**Computed substitution energy and change in volume per atom of point defects in crystals that contain titanium**

Each row is one of 14 point defects in crystals that contain titanium, and the columns give the substitution energy and change in volume per atom. The numbers are calculated, using r2SCAN as implemented in the unnamed code.

```json
[
  {"crystal": "Ti6C5N", "crystal structure": "C2/m", "defect": "S-doped, cell of 36 atoms", "substitution energy (eV)": 0.134, "change in volume (%)": 2.715},
  {"crystal": "Ti5Ga4", "crystal structure": "P6_3/mcm", "defect": "Pb-doped, cell of 36 atoms", "substitution energy (eV)": 0.707, "change in volume (%)": 1.977},
  {"crystal": "Ti3AlC", "crystal structure": "Pm-3m", "defect": "Zr-doped, cell of 40 atoms", "substitution energy (eV)": 0.434, "change in volume (%)": 1.223},
  {"crystal": "Ti2GaC", "crystal structure": "P6_3/mmc", "defect": "Sn-doped, cell of 32 atoms", "substitution energy (eV)": -0.126, "change in volume (%)": 1.139},
  {"crystal": "Ti3TaSi4", "crystal structure": "Pmmm", "defect": "Zr-doped, cell of 32 atoms", "substitution energy (eV)": -0.454, "change in volume (%)": 1.015},
  {"crystal": "TiFe4Si3", "crystal structure": "P4/mmm", "defect": "Ge-doped, cell of 32 atoms", "substitution energy (eV)": 1.344, "change in volume (%)": 0.792},
  {"crystal": "Ti5Ge3N", "crystal structure": "P6_3/mcm", "defect": "C-doped, cell of 36 atoms", "substitution energy (eV)": 1.798, "change in volume (%)": 0.431},
  {"crystal": "ZrTi2Pb3O9", "crystal structure": "Cmm2", "defect": "Ta-doped, cell of 30 atoms", "substitution energy (eV)": 1.337, "change in volume (%)": 0.327},
  {"crystal": "Ti2In5", "crystal structure": "P4/mbm", "defect": "Nb-doped, cell of 28 atoms", "substitution energy (eV)": 0.225, "change in volume (%)": 0.034},
  {"crystal": "Ti10Ga6C", "crystal structure": "P-31m", "defect": "Ge-doped, cell of 51 atoms", "substitution energy (eV)": -0.727, "change in volume (%)": -0.162},
  {"crystal": "Zr2Ti3N5", "crystal structure": "R-3m", "defect": "Hf-doped, cell of 40 atoms", "substitution energy (eV)": 0.004, "change in volume (%)": -0.177},
  {"crystal": "Ti2N", "crystal structure": "I4_1/amd", "defect": "Mo-doped, cell of 30 atoms", "substitution energy (eV)": 1.497, "change in volume (%)": -0.236},
  {"crystal": "TiNbAl6", "crystal structure": "C2/m", "defect": "Ge-doped, cell of 24 atoms", "substitution energy (eV)": 0.210, "change in volume (%)": -0.376},
  {"crystal": "HfTi3", "crystal structure": "P4/mmm", "defect": "V-doped, cell of 32 atoms", "substitution energy (eV)": 0.303, "change in volume (%)": -1.292}
]
```

In this table there is no clear connection between the change in volume per atom and the substitution energy. Of all the crystals here, C-doped Ti5Ge3N has the highest substitution energy, at 1.798 eV, and Ge-doped Ti10Ga6C has the lowest, at -0.727 eV. We treat the defects as neutral, and the energies refer to exchanging atoms with the pure elements.